For 9 crystals of three elements, the table gives the mean nearest-neighbour distance and elastic constant C12 that SIESTA 5.4.2 yields at the vdW-DF-cx level.

| crystal | structure | mean nearest-neighbour distance (Å) | C12 (GPa) |
|---|---|---|---|
| Hg2PI | R3m | 2.61 | 41 |
| Sn2SeS | R-3m | 2.95 | 27 |
| CsSnCl3 | cubic perovskite | 3.02 | 8 |
| LuTlCu2 | Heusler | 2.82 | 91 |
| Mg2PCl | R3m | 2.50 | 42 |
| LiMgSb | half-Heusler | 2.78 | 36 |
| AlGa2As3 | I-4m2 | 2.48 | 24 |
| CsNbSe3 | cubic perovskite | 2.78 | 33 |
| Li2InPd | F-43m | 2.77 | 59 |

Of all entries, CsSnCl3 has the largest mean nearest-neighbour distance, at 3.02 Å, and AlGa2As3 has the smallest, at 2.48 Å. Sorting by the mean nearest-neighbour distance leaves the elastic constant C12 without any clear pattern.